Each of the 9 films with (010) faces in the table was calculated with SCAN in VASP, and the columns give the resulting ionisation energy, electron affinity and minimum direct gap. Before these calculations, all structures had been relaxed with PBEsol.

| crystal | crystal structure | film | ionisation energy (eV) | electron affinity (eV) | minimum direct gap (eV) |
|---|---|---|---|---|---|
| GaInN2(010) | Cm | 5.0 Å | 5.6 | 4.7 | 0.9 |
| ZnCd2SeS2(010) | Imm2 | 18.2 Å | 6.0 | 4.2 | 1.7 |
| SiGe(010) | Ama2 | 22.2 Å, H-capped | 4.7 | 3.8 | 0.8 |
| CsI3(010) | Pnma | 6.8 Å | 6.0 | 3.8 | 2.3 |
| GaIn4AsP4(010) | Cm | 4.1 Å | 5.6 | 3.7 | 1.9 |
| ZrHfO4(010) | Pc | 15.1 Å | 7.4 | 3.5 | 4.0 |
| HfO2(010) | P2_1/c | 5.2 Å | 4.1 | 1.7 | 2.4 |
| CaH2(010) | Pnma | 5.3 Å | 4.5 | 0.8 | 3.8 |
| SrCaH4(010) | Pmc2_1 | 20.8 Å | 4.1 | 0.8 | 3.3 |

The minimum direct gap ranges from 0.8 eV for SiGe(010) to 4.0 eV for ZrHfO4(010). As a tendency, minimum direct gap and electron affinity move in opposite directions across these crystals. Compare ZrHfO4(010) and SrCaH4(010): the minimum direct gap is 4.0 eV for ZrHfO4(010) and 3.3 eV for SrCaH4(010), yet the electron affinity of ZrHfO4(010), 3.5 eV, is larger than that of SrCaH4(010), 0.8 eV.